Listed in this table are 9 films that contain platinum, together with their work function, mean nearest-neighbour distance and surface energy. All values were calculated with PBE using VASP.

| crystal | crystal structure | film | work function (eV) | mean nearest-neighbour distance (Å) | surface energy (J/m²) |
|---|---|---|---|---|---|
| LaPtGe(110) | I4_1md | 4.6 Å | 3.04 | 2.592 | 0.94 |
| BaPtAs(001) | P2_13 | 13.6 Å | 3.21 | 2.725 | 0.63 |
| Ca2ZnPt(010) | Amm2 | 6.3 Å | 3.31 | 2.756 | 0.73 |
| AlPt(001) | P2_13 | 9.8 Å | 4.50 | 2.559 | 1.38 |
| PdPtGe2(010) | Pmc2_1 | 6.3 Å | 4.85 | 2.477 | 1.46 |
| Cu2Pt(100) | C2/m | 7.9 Å | 4.90 | 2.560 | 1.75 |
| NiPtSi(110) | I-4m2 | 7.8 Å | 4.99 | 2.367 | 1.47 |
| CoNiPt(001) | P2/m | 6.4 Å | 4.99 | 2.530 | 1.35 |
| PtIr(100) | C2/m | 13.5 Å | 5.56 | 2.693 | 1.83 |

At the upper end of the range in surface energy stands PtIr(100), with 1.83 J/m². At the lower end stands BaPtAs(001), with 0.63 J/m². As a rule, the surface energy and the work function rise together in this table, although individual crystals may depart from this. An exception is found in PdPtGe2(010) and CoNiPt(001). The surface energy of PdPtGe2(010) is higher (1.46 J/m² against 1.35 J/m²), but its work function, at 4.85 eV, is smaller than that of CoNiPt(001), at 4.99 eV.